optB88-vdW calculations in CP2K supply the density, volume per atom and density of states near the Fermi level for the 11 crystals of space group P3m1 of this table.

| crystal | density (g/cm³) | volume per atom (Å³) | DOS within 0.2 eV of the Fermi level (states/eV per atom) |
|---|---|---|---|
| WSi3C4 | 5.90 | 11.12 | 0.293 |
| ZrNb3Al2C2 | 6.08 | 15.30 | 0.409 |
| Ga2PN | 4.69 | 16.33 | 0.090 |
| TaWMo | 15.36 | 16.61 | 0.490 |
| TiTaMo | 10.69 | 16.81 | 1.165 |
| Nb3W2Mo | 12.07 | 17.02 | 0.608 |
| AgAuPd2Sn | 10.64 | 19.86 | 0.448 |
| In2PN | 5.36 | 21.25 | 0.135 |
| Pt3Se5S | 8.75 | 21.34 | 0.146 |
| Hf2TeSeS2 | 6.94 | 25.02 | 0.180 |
| WSnTe4 | 7.21 | 31.22 | 0.651 |

A higher density of states near the Fermi level mostly goes with a higher density. One exception is ZrNb3Al2C2. It has a higher density of states near the Fermi level than Pt3Se5S, 0.409 states/eV per atom against 0.146 states/eV per atom, but a lower density, 6.08 g/cm³ against 8.75 g/cm³.

Likewise, TiTaMo does not follow the tendency relative to TaWMo. Its density of states near the Fermi level is higher (1.165 states/eV per atom against 0.490 states/eV per atom), and its density is nevertheless lower (10.69 g/cm³ against 15.36 g/cm³). Crystals that contain molybdenum, 3 in number, average 12.71 g/cm³ in density. The remaining ones average 6.95 g/cm³. The highest density is found for TaWMo and the lowest for Ga2PN, with 15.36 g/cm³ and 4.69 g/cm³.